Using PBE+D3(BJ) in VASP, we calculated the lattice parameter a and degree of spin polarisation near the Fermi level of 6 crystals of space group R-3, and the results are listed below. The mean atomic mass is not a calculated result. It follows directly from the formula.

```
crystal  mean atomic mass (u)  a (Å)  degree of spin polarisation (%)
TiPS3                      35   5.86                             5.91
TiCl3                      39   5.94                            99.98
VCl3                       39   5.93                           100.00
TiPSe3                     63   6.25                            11.48
TiBr3                      72   6.29                            99.99
TiPTe3                     92   6.80                            24.90
```

At the top end of the degree of spin polarisation near the Fermi level range sits VCl3 with 100.00 %, and at the bottom end sits TiPS3 with 5.91 %. In this table, mean atomic mass and degree of spin polarisation near the Fermi level show no clear relation to each other.